## Table: effective electron mass and mean nearest-neighbour distance for crystals that contain sulfur

In this table you will find 17 crystals that contain sulfur. I computed their effective electron mass and mean nearest-neighbour distance with PBEsol, running the unnamed code.

```
crystal	electron mass (mₑ)	mean nearest-neighbour distance (Å)
Zn4Cd8Te4SeS7 (P1)	0.098	2.4841
InAg2BS4 (I-4)	0.167	2.1461
ZnS (zinc blende)	0.168	2.3194
Mg3Cd3SeS5 (P3m1)	0.175	2.4863
Zr3HfS8 (I-42m)	0.216	2.5027
Ga2S3 (Cc)	0.231	2.2485
Na6S5O (P31m)	0.345	2.2672
W3MoS12 (P4)	0.386	2.1854
Ag8SO3 (F-43m)	0.445	2.0714
Sc2TeS2 (Immm)	0.506	2.6061
Pb2TeS (Pm)	0.544	2.8806
KY2CuS4 (Cmcm)	0.720	2.5524
BaCaW2S8 (I-4)	0.934	2.3363
Ag6MoGeS8 (Pm)	0.960	2.3127
Cs4P2S5 (Cm)	1.104	2.5810
Li4SeSO8 (P-1)	1.111	1.6715
WPbS4 (I4_1/a)	2.008	2.3224
```

Knowing the mean nearest-neighbour distance of a crystal in this table tells us little about its effective electron mass. If I average the effective electron mass over the 3 crystals that contain tungsten, I get 1.109 mₑ. For the rest the mean is 0.485 mₑ. The mean nearest-neighbour distance hardly separates ZnS from BaCaW2S8, at 2.3194 Å and 2.3363 Å, while the effective electron mass does, at 0.168 mₑ and 0.934 mₑ.